Calculations with rSCAN in VASP 6.6.1 gave the minimum direct gap and effective hole mass of 11 crystals that contain phosphorus, which the table reports.

| crystal | minimum direct gap (eV) | hole mass (mₑ) |
|---|---|---|
| Ga4As3P (Amm2) | 1.164 | 0.1 |
| Al3As2P (P3m1) | 2.701 | 0.3 |
| AlGa2P3 (I-4m2) | 2.074 | 0.3 |
| LiPF4 (P-43m) | 3.757 | 5.7 |
| Al4As3P (Cm) | 2.074 | 0.3 |
| GaBP2 (P-4m2) | 0.988 | 0.2 |
| Ga3As2P (P3m1) | 1.248 | 0.2 |
| Al5As2P3 (I-4m2) | 1.878 | 0.4 |
| Ag6BiPS6 (R3) | 1.906 | 0.6 |
| InBP2 (P-4m2) | 0.694 | 0.2 |
| Al3InP4 (R3m) | 2.453 | 0.4 |

The minimum direct gap ranges from 0.694 eV for InBP2 to 3.757 eV for LiPF4. In most cases, a larger effective hole mass goes with a larger minimum direct gap. The tendency does not hold for Ag6BiPS6 compared with Al3As2P. Although the effective hole mass of Ag6BiPS6 is larger, at 0.6 mₑ against 0.3 mₑ, its minimum direct gap of 1.906 eV is smaller than the 2.701 eV of Al3As2P. The mean minimum direct gap is 1.369 eV among the 4 crystals that contain gallium and 2.209 eV among the others.